Crystals that contain aluminium: density of states near the Fermi level and Fermi velocity

For 10 crystals that contain aluminium, the table gives the density of states near the Fermi level and Fermi velocity as calculated with WC in Elk. The crystal structures had been relaxed with PBEsol beforehand. The mean atomic mass requires no calculation beyond the formula.

| crystal | DOS within 0.2 eV of the Fermi level (states/eV per atom) | mean atomic mass (u) | mean Fermi velocity (×10⁵ m/s) |
|---|---|---|---|
| Li2TiAl (Heusler) | 0.6 | 22.2 | 3.4 |
| AlCu (Pmmn) | 0.3 | 45.3 | 7.9 |
| Al2SbAs (Pmm2) | 0.3 | 62.7 | 10.4 |
| TiAlCoCu (P4mm) | 0.7 | 49.3 | 3.0 |
| TaAlCoRu (P4mm) | 0.6 | 92.0 | 3.3 |
| AlCuAg (P3m1) | 0.3 | 66.1 | 9.2 |
| TiTaAl2 (Pmmm) | 0.6 | 70.7 | 4.1 |
| AlNiCuPt (P4mm) | 0.5 | 86.1 | 4.5 |
| AlCu3 (Fm-3m) | 0.3 | 54.4 | 11.7 |
| AlSb (Cmcm) | 0.3 | 74.4 | 8.5 |

In the table, AlCu3 has the highest Fermi velocity, at 11.7 ×10⁵ m/s, and TiAlCoCu has the lowest Fermi velocity, at 3.0 ×10⁵ m/s. Crystals with a higher density of states near the Fermi level mostly have a lower Fermi velocity. Averaged over the 3 crystals that contain titanium, the Fermi velocity is 3.5 ×10⁵ m/s. Averaged over the others, it is 7.9 ×10⁵ m/s.